Results for crystals that contain zinc: minimum direct gap and mean nearest-neighbour distance

We calculated the minimum direct gap and mean nearest-neighbour distance of 12 crystals that contain zinc with rev-vdW-DF2, using VASP. The results are collected in the table. The mean atomic mass in the table is not a result of the calculations. It follows directly from the formula.

```json
[
  {"crystal": "ZnGeO2 (Cm)", "mean atomic mass (u)": 42.50, "minimum direct gap (eV)": 2.340, "mean nearest-neighbour distance (Å)": 1.924},
  {"crystal": "Zn5Ge3O8 (Cm)", "mean atomic mass (u)": 42.05, "minimum direct gap (eV)": 0.508, "mean nearest-neighbour distance (Å)": 1.988},
  {"crystal": "ZnO (wurtzite)", "mean atomic mass (u)": 40.69, "minimum direct gap (eV)": 0.748, "mean nearest-neighbour distance (Å)": 1.989},
  {"crystal": "TiZnPbO4 (I4mm)", "mean atomic mass (u)": 54.92, "minimum direct gap (eV)": 0.416, "mean nearest-neighbour distance (Å)": 2.089},
  {"crystal": "ZnGeSn2O4 (P4mm)", "mean atomic mass (u)": 54.93, "minimum direct gap (eV)": 1.738, "mean nearest-neighbour distance (Å)": 2.112},
  {"crystal": "ZnSn3O4 (Cm)", "mean atomic mass (u)": 60.69, "minimum direct gap (eV)": 1.269, "mean nearest-neighbour distance (Å)": 2.157},
  {"crystal": "Zn5Sn3TeSe7 (Pm)", "mean atomic mass (u)": 85.21, "minimum direct gap (eV)": 1.402, "mean nearest-neighbour distance (Å)": 2.508},
  {"crystal": "ZnSe (P4/nmm)", "mean atomic mass (u)": 72.18, "minimum direct gap (eV)": 1.530, "mean nearest-neighbour distance (Å)": 2.533},
  {"crystal": "Zn3Bi2S2Cl8 (C2/m)", "mean atomic mass (u)": 64.12, "minimum direct gap (eV)": 2.755, "mean nearest-neighbour distance (Å)": 2.559},
  {"crystal": "MgZnBr4 (P2/m)", "mean atomic mass (u)": 68.22, "minimum direct gap (eV)": 3.186, "mean nearest-neighbour distance (Å)": 2.649},
  {"crystal": "Zn2GeTe3 (P3m1)", "mean atomic mass (u)": 97.70, "minimum direct gap (eV)": 0.967, "mean nearest-neighbour distance (Å)": 2.691},
  {"crystal": "ZnPbTe2 (P-6m2)", "mean atomic mass (u)": 131.94, "minimum direct gap (eV)": 0.628, "mean nearest-neighbour distance (Å)": 2.790}
]
```

Of the crystals in the table, MgZnBr4 has the largest minimum direct gap (3.186 eV) and TiZnPbO4 the smallest (0.416 eV). For this set of crystals, the minimum direct gap and the mean nearest-neighbour distance appear to vary independently of each other.